### The volume per atom, net spin moment per atom and formation energy of crystals that contain antimony

For 8 crystals that contain antimony I calculated the volume per atom, net spin moment per atom and formation energy with PBE, running the calculations in VASP. The results are in the table that follows. The mean atomic mass is given by the formula and does not depend on the calculations. Whether all of these crystals can be made is not something these calculations reveal, and some exist only on paper.

```
crystal	volume per atom (Å³)	net moment per atom (μB)	mean atomic mass (u)	formation energy (eV/atom)
Ba2GdSbO6 (Fm-3m)	15.78	0.70	64.97	-2.65
Fe4SbAs (F-43m)	14.76	1.18	70.01	0.03
Co4SiSb2 (I4/mcm)	14.24	0.23	72.48	-0.15
Sc3Mn2Sb3 (P6_3/mcm)	20.72	0.00	76.25	-0.46
Sr3Ni6Sb4P2 (Immm)	19.50	0.00	77.60	-0.62
CrSb (zinc blende)	28.78	1.50	86.88	0.61
Lu2Fe9Ni3Sb7 (P-6)	16.85	0.94	89.57	-0.06
Co6Pd14Sb7 (R-3)	16.00	0.27	99.84	-0.18
```

A larger net spin moment per atom usually goes with a higher formation energy here. The tendency does not hold for Ba2GdSbO6 and Co4SiSb2. The net spin moment per atom of Ba2GdSbO6 is 0.70 μB and that of Co4SiSb2 is 0.23 μB, but the formation energy of Ba2GdSbO6, −2.65 eV/atom, is lower than the −0.15 eV/atom of Co4SiSb2.